**A comparison of longitudinal speed of sound, volume per atom and transverse speed of sound across crystals of space group C2/m**

Here we consider 10 crystals of space group C2/m and report their longitudinal speed of sound, volume per atom and transverse speed of sound, which were calculated at the SevenNet-l3i5 level with SevenNet 0.13.0.

```
crystal     longitudinal speed of sound (km/s)  volume per atom (Å³)  transverse speed of sound (km/s)
TlAu7O4                                    2.4                19.035                             0.783
Al5In                                      4.3                18.527                             1.345
Zr3CN2                                     7.6                12.616                             4.274
TiTa2Nb2N5                                 5.9                10.690                             2.579
Ti7NbN8                                    9.1                 9.790                             4.829
HfTa3O8                                    5.9                12.225                             2.660
In3WMo2O12                                 6.2                12.688                             3.067
Na2LiRh3O6                                 5.8                10.863                             2.868
Ag3Au5Sn8                                  2.9                23.800                             1.196
Ta2Nb3P5                                   4.8                16.314                             2.011
```

On the whole, the volume per atom is smaller where the longitudinal speed of sound is higher, although the trend is not strict. An example of an exception is provided by In3WMo2O12 and Na2LiRh3O6. The longitudinal speed of sound is higher for In3WMo2O12 (6.2 km/s) than for Na2LiRh3O6 (5.8 km/s), but the volume per atom is larger for In3WMo2O12, at 12.688 Å³ against 10.863 Å³.

A second exception concerns Zr3CN2 and TiTa2Nb2N5. Although Zr3CN2 has the higher longitudinal speed of sound (7.6 km/s against 5.9 km/s), its volume per atom is larger than that of TiTa2Nb2N5 (12.616 Å³ against 10.690 Å³). If we separate the 3 crystals that contain nitrogen from the rest, their mean volume per atom is 11.032 Å³, against 16.207 Å³ for the others. In terms of volume per atom, the table spans from Ti7NbN8, at 9.790 Å³, up to Ag3Au5Sn8, at 23.800 Å³.